For 11 crystals that contain hafnium, we calculated the volume per atom and formation energy with PBE, using GPAW, and the results are collected in the table below.

| crystal | volume per atom (Å³) | formation energy (eV/atom) |
|---|---|---|
| HfNb2N3 (P-3m1) | 11.1 | -1.23 |
| HfTiO4 (P2/c) | 13.0 | -3.23 |
| HfSiO4 (Pmc2_1) | 17.5 | -2.96 |
| HfNiSi2 (Pmn2_1) | 14.3 | -0.56 |
| ZrHf2Pb3O9 (Cmm2) | 14.7 | -2.49 |
| HfTa4WC6 (P3m1) | 11.3 | -0.58 |
| ZrHfAs2P2 (Pm) | 17.9 | -0.88 |
| HfMoP2 (P-3m1) | 16.2 | -0.86 |
| HfTiSn2S8 (C2/m) | 23.3 | -0.85 |
| Hf2Nb4B5 (C2) | 13.8 | -0.51 |
| HfTiSn2O6 (Pmm2) | 14.0 | -2.34 |

The values of the volume per atom span from 11.1 Å³, found for HfNb2N3, to 23.3 Å³, found for HfTiSn2S8. Sorting the crystals by formation energy brings no visible order to their volume per atom. With an almost equal formation energy, -0.86 eV/atom for HfMoP2 and -0.85 eV/atom for HfTiSn2S8, the two crystals still differ clearly in their volume per atom: 16.2 Å³ against 23.3 Å³.

These results do not indicate whether each crystal can be made in practice, and some of the structures exist only on paper.